The following table gives calculated values for 15 aluminium vacancies. The density of states near the Fermi level, outward shift of the neighbours and maximum shift of a host atom were computed with r2SCAN, and all runs were performed with VASP.

| crystal | crystal structure | defect | DOS within 0.4 eV of the Fermi level (states/eV per atom) | mean outward shift of neighbours (Å) | max. shift of a host atom (Å) |
|---|---|---|---|---|---|
| AlIr3 | Cu3Au type | Al vacancy, cell of 31 atoms | 0.889 | -0.03 | 0.035 |
| TiAl2 | I4_1/amd | Al vacancy (next to 6 Al and 6 Ti), cell of 23 atoms | 0.474 | -0.02 | 0.047 |
| Al | fcc | Al vacancy, cell of 35 atoms | 0.377 | -0.05 | 0.048 |
| Al6CuPt2 | P-3m1 | Al vacancy (next to 6 Al and 4 Pt), cell of 35 atoms | 0.339 | 0.00 | 0.058 |
| AlRuW | P3m1 | Al vacancy, cell of 26 atoms | 0.548 | 0.01 | 0.063 |
| MgAl2 | I4/mmm | Al vacancy, cell of 26 atoms | 0.396 | -0.02 | 0.090 |
| Al5W | P6_322 | Al vacancy (site 1 of 3), cell of 47 atoms | 0.202 | -0.04 | 0.097 |
| TaNb2Al12Mo | Pmmm | Al vacancy (site 3 of 6), cell of 31 atoms | 0.255 | -0.05 | 0.145 |
| TiAl3 | Cmmm | Al vacancy (next to 10 Al and 2 Ti), cell of 35 atoms | 0.486 | -0.03 | 0.149 |
| AlWMo2 | Heusler | Al vacancy, cell of 31 atoms | 0.776 | -0.19 | 0.187 |
| ScAl2P3 | P-6m2 | Al vacancy, cell of 23 atoms | 0.450 | -0.01 | 0.192 |
| ZrAl2 | P6_3/mmc | Al vacancy (site 1 of 2), cell of 35 atoms | 0.487 | -0.15 | 0.236 |
| Al4CuRu | R-3m | Al vacancy (10-fold site), cell of 23 atoms | 0.421 | -0.05 | 0.241 |
| Hf2Al3 | Fdd2 | Al vacancy (11-fold site), cell of 29 atoms | 0.538 | -0.04 | 0.260 |
| Al4PN3 | P3m1 | Al vacancy (site 3 of 4), cell of 31 atoms | 0.196 | 0.17 | 0.332 |

Among all entries, the density of states near the Fermi level is highest for the Al vacancy in AlIr3, with 0.889 states/eV per atom, and lowest for the Al vacancy in Al4PN3, with 0.196 states/eV per atom. For these crystals, outward shift of the neighbours and density of states near the Fermi level appear to vary independently of each other.